Formation energy, Young's modulus, elastic constant C11 and elastic constant C12 in crystals of space group P-3m1

The table below lists the formation energy, Young's modulus, elastic constant C11 and elastic constant C12 of 15 crystals of space group P-3m1. I calculated all values with SevenNet-l3i5 in SevenNet.

\begin{tabular}{lrrrr}
\hline
crystal & formation energy (eV/atom) & Young's modulus (GPa) & C11 (GPa) & C12 (GPa) \\
\hline
LuScAl2O6 & -3.289 & 238 & 284 & 133 \\
YScAl2O6 & -3.225 & 220 & 262 & 125 \\
BaSr2Ti3O9 & -3.119 & 247 & 299 & 99 \\
Mg6SeSO4 & -1.965 & 115 & 183 & 111 \\
Zr5TiN6 & -1.699 & 317 & 399 & 162 \\
ZrWMo2N4 & -0.565 & 271 & 477 & 306 \\
Nb4BPTe2 & -0.554 & 99 & 153 & 92 \\
MnCdS2 & -0.505 & 33 & 101 & 67 \\
Zr3Mo3Si2C4 & -0.477 & 237 & 309 & 145 \\
La2ScIn9 & -0.443 & 36 & 66 & 38 \\
HfAl4C4 & -0.349 & 290 & 350 & 123 \\
Ge2SnTeSe2 & -0.239 & 74 & 87 & 26 \\
Cr3NiAs4 & -0.234 & 116 & 161 & 96 \\
Ag3Bi2SbTe6 & -0.141 & 46 & 72 & 35 \\
Mn3Zn2Au & 0.022 & 74 & 169 & 90 \\
\hline
\end{tabular}

Crystals with a higher elastic constant C11 mostly turn out to have a higher elastic constant C12 as well. The rule does not hold for BaSr2Ti3O9 compared with YScAl2O6. Its elastic constant C11 is higher (299 GPa versus 262 GPa), but its elastic constant C12 is lower (99 GPa versus 125 GPa). I found another exception in HfAl4C4 and LuScAl2O6. Although HfAl4C4 has the higher elastic constant C11 of the two, 350 GPa versus 284 GPa, its elastic constant C12 is lower: 123 GPa against 133 GPa for LuScAl2O6. On average, the elastic constant C12 is 204 GPa for the 3 crystals that contain zirconium and 86 GPa for the rest.